# Crystals of two elements: minimum optical phonon frequency, Young's modulus and density

In this experiment the minimum optical phonon frequency, Young's modulus and density of 12 crystals of two elements were computed with GFN1-xTB, and tblite was used for all runs. The table collects the results.

```
crystal         min. optical phonon at Γ (cm⁻¹)  Young's modulus (GPa)  density (g/cm³)
Ir7Sb (Fm-3m)                             72.73                 327.09            21.51
TaW6 (Fmmm)                               46.75                 357.55            17.89
CoRu7 (Amm2)                              99.26                 307.57            11.74
RuO2 (rutile)                            155.93                 183.54             6.98
Ge7Pb (P3m1)                              27.78                  61.82             5.67
GeC (P6_3mc)                             100.17                 266.01             5.66
Ge15Pb (P3m1)                             21.42                  70.83             5.33
Ge13Sn (Cm)                               40.12                  83.19             5.07
Si3Sn7 (R3m)                              24.69                  54.40             5.06
Si3Ge5 (P-43m)                            69.55                  96.15             3.97
SiGe (Pmna)                               64.56                 101.44             3.63
Si5Sn (Amm2)                              48.64                  89.06             3.07
```

The highest Young's modulus in this set belongs to TaW6 (357.55 GPa) and the lowest to Si3Sn7 (54.40 GPa). Crystals with a higher minimum optical phonon frequency tend to have a higher Young's modulus as well. The minimum optical phonon frequency of RuO2 is higher than that of TaW6, 155.93 cm⁻¹ compared with 46.75 cm⁻¹, and still its Young's modulus is lower: 183.54 GPa for RuO2, 357.55 GPa for TaW6. The tendency is broken by GeC and Ir7Sb as well. Here the higher minimum optical phonon frequency belongs to GeC, 100.17 cm⁻¹ as opposed to 72.73 cm⁻¹, whereas the Young's modulus is lower for GeC (266.01 GPa) than for Ir7Sb (327.09 GPa). Averaged over the 4 crystals that contain silicon, the Young's modulus is 85.26 GPa, and over the remaining ones it is 207.20 GPa.